Calculations with PW91 in SIESTA yield the density and volume per atom of the 12 crystals of four elements in the table.

| crystal | structure | density (g/cm³) | volume per atom (Å³) |
|---|---|---|---|
| ZrTaAlC3 | Imm2 | 8.069 | 11.5 |
| Ga4NiCu4Ir | P4mm | 9.659 | 13.5 |
| HfCoSi2Ge2 | R3m | 7.290 | 16.7 |
| Hf2ZnIN3 | P4/mmm | 9.178 | 15.3 |
| Sr3Zn6Sb5As | P31m | 5.455 | 27.2 |
| Hf2TiNbO8 | Cm | 6.182 | 14.0 |
| Sc9InSn2B3 | P-3m1 | 4.319 | 20.2 |
| Ti3Ni3Si2Ge | P-6 | 6.093 | 13.6 |
| LaCuNCl | R3m | 4.391 | 23.8 |
| SrLaFeO4 | Cmcm | 6.069 | 13.5 |
| Sr3Zn6SbAs5 | P31m | 5.336 | 23.9 |
| ZrHf2TiO8 | P-42m | 7.838 | 11.0 |

As a tendency, crystals whose volume per atom is larger have a lower density. An exception is Hf2ZnIN3: its volume per atom is larger than that of SrLaFeO4 (15.3 Å³ against 13.5 Å³), yet its density is higher (9.178 g/cm³ against 6.069 g/cm³). Hf2ZnIN3 owes its greater density over SrLaFeO4 to the mass of its atoms: 84.47 u on average, compared with 49.48 u. Since density is mass per atom over volume per atom, this outweighs its larger volume per atom. Of the crystals listed, Sr3Zn6Sb5As has the largest volume per atom, at 27.2 Å³, and ZrHf2TiO8 the smallest volume per atom, at 11.0 Å³. For the 3 crystals that contain zinc, the volume per atom averages 22.1 Å³. The remaining crystals average 15.3 Å³.